**How crystals of space group Pm-3n compare: lattice parameter a and density**

Here are 10 crystals of space group Pm-3n with their lattice parameter a and density. None of these numbers were measured. They come from PBEsol calculations run in GPAW 26.7.0. One column needs no calculation. The mean atomic mass comes straight from the formula.

```
crystal  mean atomic mass (u)  a (Å)  density (g/cm³)
W                      183.84   5.03             19.2
GaMo3                   89.39   4.92             10.0
Ti3Ir                   83.96   4.96              9.2
Nb3Sn                   99.36   5.25              9.1
Mn3Ge                   59.36   4.48              8.8
Nb                      92.91   5.23              8.6
V3Sn                    67.88   4.91              7.6
Ti3Ge                   54.06   4.99              5.8
Ti3Cu                   51.79   4.93              5.7
MgO                     20.15   5.60              2.3
```

The density ranges from 2.3 g/cm³ for MgO up to 19.2 g/cm³ for W. As a rule, the mean atomic mass goes up with the density. It is a tendency, not a law. GaMo3 and Nb3Sn go against the trend. The density is 10.0 g/cm³ for GaMo3 and 9.1 g/cm³ for Nb3Sn. But the mean atomic mass is 89.39 u for GaMo3 and 99.36 u for Nb3Sn, so it is lower for GaMo3. The volume per atom of Nb3Sn is 18.11 Å³. For GaMo3 it is 14.85 Å³. This is why Nb3Sn ends up less dense than GaMo3, even though its atoms weigh more.